Calculated band gaps for crystals that contain aluminium

The values below were calculated, not measured. They cover band gaps for 11 crystals that contain aluminium and were obtained with revPBE in PySCF. These calculations used structures relaxed previously with PBE. The mean atomic mass was derived from the formula alone. These results say nothing about whether each crystal can be made. Some of them exist only on paper.

```
crystal,structure,mean atomic mass (u),band gap (eV)
AlN,rock salt,20,4.399
LaAlO3,cubic perovskite,43,3.338
ScAl2InN4,P3m1,34,1.707
AlInP2,P-4m2,51,1.641
Al2In2AsP3,Cmm2,56,1.214
AlGaIn2AsP3,Cm,62,0.837
AlInAsP,P3m1,62,0.753
GaAlSb2,P-4m2,85,0.437
AlGaSbN,P3m1,58,0.000
AlAg,Pmmn,67,0.000
AlRu,CsCl type,64,0.000
```

On the whole, a larger band gap went with a lower mean atomic mass in this table. The comparison of GaAlSb2 with AlGaSbN ran the other way. With 0.437 eV against 0.000 eV, GaAlSb2 had the larger band gap, yet its mean atomic mass of 85 u was higher than the 58 u of AlGaSbN.